Films that contain platinum: surface energy and mean nearest-neighbour distance

The rows hold 10 films that contain platinum. Their surface energy and mean nearest-neighbour distance are calculated values, obtained with CHGNet 0.3.0 in the chgnet package.

```
crystal,crystal structure,film,surface energy (J/m²),mean nearest-neighbour distance (Å)
Sr2CdPt2(100),Immm,6.8 Å,0.57,2.8449
TiPt8(001),I4/mmm,3.9 Å,1.33,2.6745
PtRh(11-20),R-3m,6.8 Å,1.55,2.6544
MnPtSb(110),half-Heusler,4.4 Å,0.55,2.6532
CuPt(10-10),R-3m,6.2 Å,1.18,2.5941
NiPt(100),C2/m,13.1 Å,1.24,2.5676
NiPtGe2(010),Pmn2_1,11.2 Å,0.92,2.4386
PtSi(010),Pnma,5.4 Å,0.80,2.4090
PtIrSiGe(010),P2_1/m,7.2 Å,0.79,2.4010
NiPtSi2(100),Pmn2_1,7.0 Å,0.91,2.3265
```

The mean nearest-neighbour distance does not follow the surface energy in any clear way. At the top for mean nearest-neighbour distance stands Sr2CdPt2(100), with 2.8449 Å. At the bottom stands NiPtSi2(100), with 2.3265 Å.